Crystals of space group P-6m2: calculated density, formation energy and volume per atom

The density, formation energy and volume per atom shown here for 13 crystals of space group P-6m2 were not measured but calculated, with PBE as implemented in GPAW. The mean atomic mass given in the table was not a result of the calculations but followed directly from the chemical formula.

| crystal | mean atomic mass (u) | density (g/cm³) | formation energy (eV/atom) | volume per atom (Å³) |
|---|---|---|---|---|
| Ca4Cd4As3PCl4 | 62.97 | 3.62 | -1.08 | 28.851 |
| SrMgGe | 61.52 | 3.55 | -0.40 | 28.783 |
| AlPb3 | 162.15 | 9.39 | 0.16 | 28.660 |
| Y4Sb2S3 | 77.26 | 4.66 | -1.56 | 27.525 |
| LaPbP | 125.69 | 7.60 | -0.53 | 27.466 |
| CaMg4Ta | 53.04 | 3.63 | 0.28 | 24.260 |
| In2AgAuSn2 | 128.65 | 8.91 | 0.01 | 23.989 |
| Ag3BrCl2 | 79.07 | 5.63 | -0.40 | 23.325 |
| Cu2SnBi | 113.70 | 9.10 | 0.04 | 20.752 |
| Zr4CdGeC2 | 71.74 | 6.82 | -0.75 | 17.477 |
| TiIr6SiGe5 | 122.49 | 12.90 | -0.24 | 15.771 |
| Ni2Ir2SiGe | 100.42 | 13.04 | -0.29 | 12.784 |
| Co2NiCu | 60.03 | 8.88 | 0.07 | 11.223 |

Crystals with a higher mean atomic mass generally also had a higher density. This did not hold for Y4Sb2S3 and Co2NiCu. The mean atomic mass of Y4Sb2S3, 77.26 u, exceeded that of Co2NiCu, 60.03 u, but the density of Y4Sb2S3 was lower, at 4.66 g/cm³ against 8.88 g/cm³. Although its atoms were heavier, Y4Sb2S3 was the less dense of the two because they took up more room, with a volume per atom of 27.525 Å³ against 11.223 Å³ for Co2NiCu. Volumes calculated with PBE tend to be slightly larger than measured, so the resulting densities are slightly low.